Given below are density of states near the Fermi level and work function of 15 films with (001) faces that contain copper, as calculated with PBEsol using GPAW 26.7.0. The crystal structures had been relaxed with a different method, PBE, before these calculations.

\begin{tabular}{lrrrr}
\hline
crystal & crystal structure & film & DOS within 0.2 eV of the Fermi level (states/eV per atom) & work function (eV) \\
\hline
CuS(001) & Cmcm & 5.5 Å & 0.73 & 4.83 \\
Cu4Pt(001) & – & 13 Å, Cu at the surface & 0.42 & 4.40 \\
Cu4GeSb(001) & – & 12 Å, Ge at the surface & 0.31 & 4.51 \\
CuSe2(001) & Pnnm & 9.5 Å & 0.59 & 5.13 \\
Cu(001) & fcc & 3.6 Å & 0.35 & 4.78 \\
Hf2Cu(001) & I4/mmm & 22.3 Å & 1.16 & 4.03 \\
Cu4PbSb(001) & – & 12 Å, Pb at the surface & 0.37 & 4.08 \\
Zn2Cu3(001) & Immm & 20.0 Å & 0.29 & 4.50 \\
Cu3AuPt(001) & – & 13 Å, Au at the surface & 0.44 & 5.13 \\
Cu2Sb(001) & – & 12 Å, Sb at the surface & 0.40 & 4.61 \\
SrCuO2(001) & Cmcm & 6.0 Å & 0.73 & 3.49 \\
Cu5Au(001) & P2/m & 6.4 Å & 0.33 & 4.64 \\
Fe3Cu2(001) & – & 9 Å, Cu at the surface & 0.81 & 4.29 \\
Cu2Ru(001) & I4/mmm & 11.6 Å & 0.96 & 4.83 \\
FeNiCuO3(001) & – & 13 Å, Cu at the surface & 0.54 & 4.72 \\
\hline
\end{tabular}

For Hf2Cu(001) and Cu4PbSb(001), the work function is nearly identical (4.03 eV, 4.08 eV), while the density of states near the Fermi level is clearly different (1.16 states/eV per atom, 0.37 states/eV per atom). No consistent trend links the work function to the density of states near the Fermi level across these crystals.